### A survey of density and minimum optical phonon frequency in crystals that contain selenium

The following table gathers calculated values of the density and minimum optical phonon frequency for 14 crystals that contain selenium. All of them come from rVV10 calculations carried out in the unnamed code.

```
crystal            density (g/cm³)  min. optical phonon at Γ (cm⁻¹)
TiPtSe4 (P2/m)                6.84                          −153.14
Ga3GeSbSe7 (P3m1)             5.49                           −78.71
W2Mo2Se3S5 (P3m1)             6.76                            16.68
HfSe2 (P6_3/mmc)              7.23                            16.88
TiSe2 (P6_3/mmc)              4.98                            18.03
ZrSe2 (P6_3/mmc)              5.30                            18.48
Mo3Se2S4 (P-3m1)              5.48                            19.18
Ga2TeSe (P-6m2)               5.04                            19.84
W2TeSe3 (P3m1)                8.97                            20.88
BiSeBr (Pnma)                 6.63                            22.05
SnPb3Te2Se2 (Pm)              7.21                            23.38
SnSe (Pnma)                   5.69                            23.70
TaSnSe2S2 (P-3m1)             6.23                            27.48
As3PSe6 (Pm)                  4.95                            52.57
```

In this table, the minimum optical phonon frequency and the density show no clear relation to each other. In phonon tables of this kind, a negative frequency should be read as an imaginary one, which tells us that the structure is not stable in this form. Calculations of this kind do not tell us whether all of these crystals can be made, and some of them exist only on paper.